This memo covers 11 crystals that contain manganese. Their formation energy, band gap on the k-point mesh and net spin moment per atom come from PBE+U calculations run in VASP 6.6.1 and are given in the table that follows. Zero stands for any gap under 0.1 eV.

```
crystal    structure  formation energy (eV/atom)  gap on the k-point mesh (eV)  net moment per atom (μB)
Mn5HgO8        F-43m                      -1.756                          0.00                     1.500
Rb3Mn8O17         Cm                      -1.822                          0.00                     0.893
NaCaMnF6        C2/c                      -3.331                          1.73                     0.444
MnSnPbO5        C2/m                      -1.604                          0.79                     0.375
V2MnPb3O9       Cmcm                      -1.999                          1.80                     0.333
K2MnNiF7        Imma                      -2.816                          1.68                     0.182
Mn11ZnO16         C2                      -2.037                          1.27                     0.179
Li2MnGaO4         C2                      -2.223                          1.66                     0.167
MnCuAsO4        Pnma                      -1.541                          0.00                     0.000
MnFeGeO4        Imma                      -1.950                          1.04                     0.000
Nb2Mn4O9       P-3c1                      -2.541                          2.36                     0.000
```

The formation energy spans a range from -3.331 eV/atom for NaCaMnF6 up to -1.541 eV/atom for MnCuAsO4. Sorting by band gap on the k-point mesh and by formation energy gives broadly opposite orders, since crystals with a larger band gap on the k-point mesh tend to have a lower formation energy. MnSnPbO5 and Rb3Mn8O17 go against this tendency. The band gap on the k-point mesh of MnSnPbO5 (0.79 eV) is larger than that of Rb3Mn8O17 (0.00 eV), yet its formation energy (-1.604 eV/atom) is higher than the formation energy of Rb3Mn8O17 (-1.822 eV/atom).